## Calculated electron affinity, minimum direct gap and ionisation energy for films with (010) faces

The table below gives the electron affinity, minimum direct gap and ionisation energy for 10 films with (010) faces. All numbers come from LDA calculations run in SIESTA. The crystal structures had been relaxed with PBEsol before these calculations.

| crystal | crystal structure | film | electron affinity (eV) | minimum direct gap (eV) | ionisation energy (eV) |
|---|---|---|---|---|---|
| ZrO2(010) | Pca2_1 | 5.1 Å | 4.1 | 3.34 | 7.36 |
| HfZn2SnO6(010) | P2_1/c | 10.7 Å | 4.6 | 1.80 | 6.37 |
| AlGa2As3(010) | Imm2 | 6.0 Å | 5.1 | 0.68 | 5.33 |
| Zn2SeS(010) | Cm | 9.7 Å | 3.5 | 2.46 | 6.01 |
| AgBi2S3Cl(010) | P2_1/m | 4.0 Å | 4.1 | 1.47 | 5.52 |
| NaLiS2(010) | C2/m | 11.4 Å | 3.8 | 1.23 | 4.71 |
| Si2GeN4(010) | P2_1/m | 7.4 Å | 5.0 | 0.96 | 6.00 |
| AlBN2(010) | Cm | 6.8 Å | 2.9 | 1.96 | 4.85 |
| TiPdSi2(010) | Pmc2_1 | 4.8 Å | 4.6 | 0.19 | 4.78 |
| ZrHfO4(010) | P2_1/m | 5.4 Å | 3.0 | 2.94 | 5.96 |

The table spans values of the electron affinity from 2.9 eV to 5.1 eV. The top value is found for AlGa2As3(010). The bottom value is found for AlBN2(010). When the minimum direct gap is larger, the electron affinity is usually smaller. Comparing ZrO2(010) and AlBN2(010) shows an exception. The minimum direct gap is larger for ZrO2(010) (3.34 eV) than for AlBN2(010) (1.96 eV). The electron affinity, however, is larger for ZrO2(010) (4.1 eV) than for AlBN2(010) (2.9 eV). Likewise, HfZn2SnO6(010) and NaLiS2(010) go against the tendency. The minimum direct gap is larger for HfZn2SnO6(010) (1.80 eV) than for NaLiS2(010) (1.23 eV). The electron affinity of HfZn2SnO6(010) (4.6 eV) is nevertheless larger than that of NaLiS2(010) (3.8 eV).